**Table of density and density of states near the Fermi level for crystals of space group F-43m**

For 15 crystals of space group F-43m I computed density and density of states near the Fermi level at the PBEsol level in VASP. The table gives the values. I derived the mean atomic mass from each formula. It is not a calculated result.

| crystal | mean atomic mass (u) | density (g/cm³) | DOS within 0.2 eV of the Fermi level (states/eV per atom) |
|---|---|---|---|
| CdAu2Sn | 156 | 13.00 | 0.36 |
| AgPtRhBi | 154 | 14.73 | 0.79 |
| HfPd5 | 118 | 12.50 | 0.67 |
| LaYMgOs | 111 | 8.03 | 0.72 |
| Mg2AuSn | 91 | 7.42 | 0.49 |
| TaVCo4 | 78 | 11.15 | 1.72 |
| AlCuAgRh | 75 | 8.98 | 0.44 |
| ZrNi4Ag | 72 | 9.40 | 0.65 |
| CaLiAlHg | 69 | 5.82 | 0.18 |
| LaMgNi4 | 66 | 7.62 | 0.98 |
| YScFe4 | 60 | 6.96 | 0.82 |
| MgZnAgSi | 56 | 5.70 | 0.45 |
| KCuWCl6 | 55 | 3.92 | 0.71 |
| BaSrTiNbO6 | 46 | 6.00 | 0.21 |
| CaYMg4 | 38 | 2.38 | 0.70 |

Crystals with a higher mean atomic mass mostly have a higher density as well. An exception is Mg2AuSn: its mean atomic mass (91 u) is higher than that of ZrNi4Ag (72 u), yet its density (7.42 g/cm³) is lower than that of ZrNi4Ag (9.40 g/cm³). I find Mg2AuSn less dense than ZrNi4Ag despite its heavier atoms. The volume per atom explains it: 20.4 Å³ against 12.8 Å³. Density is mean atomic mass over volume per atom, so the larger volume of Mg2AuSn more than offsets its heavier atoms.